The table below lists 10 magnesium-doped crystals with their substitution energy, distance to the site's neighbours and change in volume per atom, all calculated with rVV10 in the unnamed plane-wave code.

```json
[
  {"crystal": "HfS2", "crystal structure": "CdI2 type", "defect": "Mg-doped, cell of 27 atoms", "substitution energy (eV)": 3.433, "mean distance to neighbours (Å)": 2.6059, "change in volume (%)": -1.667},
  {"crystal": "GeSb4Te7", "crystal structure": "P-3m1", "defect": "Mg-doped, cell of 48 atoms", "substitution energy (eV)": -1.100, "mean distance to neighbours (Å)": 3.0423, "change in volume (%)": -1.021},
  {"crystal": "SbAsSe3", "crystal structure": "Pnma", "defect": "Mg-doped, cell of 40 atoms", "substitution energy (eV)": -1.173, "mean distance to neighbours (Å)": 2.7453, "change in volume (%)": -0.964},
  {"crystal": "ScGeSbTe4", "crystal structure": "R3m", "defect": "Mg-doped, cell of 28 atoms", "substitution energy (eV)": -1.560, "mean distance to neighbours (Å)": 3.0481, "change in volume (%)": -0.931},
  {"crystal": "ScVBr6", "crystal structure": "P-31m", "defect": "Mg-doped, cell of 48 atoms", "substitution energy (eV)": 2.068, "mean distance to neighbours (Å)": 2.6744, "change in volume (%)": -0.464},
  {"crystal": "TiSe2", "crystal structure": "CdI2 type", "defect": "Mg-doped, cell of 27 atoms", "substitution energy (eV)": 1.676, "mean distance to neighbours (Å)": 2.6900, "change in volume (%)": 0.574},
  {"crystal": "TaMnTe2Se2", "crystal structure": "P-6m2", "defect": "Mg-doped, cell of 24 atoms", "substitution energy (eV)": -0.034, "mean distance to neighbours (Å)": 2.8607, "change in volume (%)": 1.737},
  {"crystal": "MoSe2", "crystal structure": "P6_3/mmc", "defect": "Mg-doped, cell of 24 atoms", "substitution energy (eV)": 2.519, "mean distance to neighbours (Å)": 2.6427, "change in volume (%)": 1.859},
  {"crystal": "WS2", "crystal structure": "P6_3/mmc", "defect": "Mg-doped, cell of 24 atoms", "substitution energy (eV)": 2.845, "mean distance to neighbours (Å)": 2.5093, "change in volume (%)": 1.911},
  {"crystal": "NiSi2", "crystal structure": "fluorite", "defect": "Mg-doped, cell of 48 atoms", "substitution energy (eV)": 3.140, "mean distance to neighbours (Å)": 2.5760, "change in volume (%)": 3.132}
]
```

There is a tendency for the distance to the site's neighbours to be smaller where the substitution energy is higher. Mg-doped HfS2 has a higher substitution energy than Mg-doped WS2 (3.433 eV vs. 2.845 eV), yet the distance to the site's neighbours of Mg-doped HfS2 is larger: 2.6059 Å vs. 2.5093 Å.

The mean substitution energy is −1.278 eV among the 3 crystals that contain antimony and 2.235 eV among the others. The extremes of the substitution energy are Mg-doped HfS2 at 3.433 eV and Mg-doped ScGeSbTe4 at −1.560 eV.

These are neutral defects, and the energies assume exchange of atoms with the pure elements.